**Maximum instantaneous d-shell moment and maximum lasting d-shell moment of crystals that contain manganese**

Using w2dynamics 1.1.5 on the bands of Quantum ESPRESSO 7.5 at the PBEsol+DMFT level, we obtained the maximum instantaneous d-shell moment and maximum lasting d-shell moment of 9 crystals that contain manganese, as listed below. Structural relaxation had been carried out beforehand with r2SCAN. DMFT describes the paramagnet at 600 K. The mean atomic mass is not a calculated quantity but follows directly from the chemical formula.

| crystal | structure | max. instantaneous moment of a d shell (μB) | mean atomic mass (u) | max. lasting moment of a d shell (μB) |
|---|---|---|---|---|
| MnFe7 | Fm-3m | 3.299 | 55.7 | 2.914 |
| CaMnO2 | Pmmn | 4.873 | 31.8 | 4.859 |
| MnCr3Co4Ge4 | C2/m | 3.423 | 61.4 | 3.194 |
| MnAlFe2 | Heusler | 3.143 | 48.4 | 2.798 |
| MnCoIrGe | F-43m | 3.747 | 94.7 | 3.595 |
| ScMnS2 | P4/mmm | 4.194 | 41.0 | 4.131 |
| Mn2CoGe | F-43m | 3.532 | 60.4 | 3.331 |
| MnCd2Re5Ge4 | Cmmm | 3.344 | 125.1 | 3.118 |
| CaMnPF | P4/nmm | 4.264 | 36.2 | 4.165 |

Without exception, the ranking by maximum instantaneous d-shell moment coincides with the ranking by maximum lasting d-shell moment. Of all entries, CaMnO2 has the largest maximum lasting d-shell moment (4.859 μB) and MnAlFe2 the smallest (2.798 μB).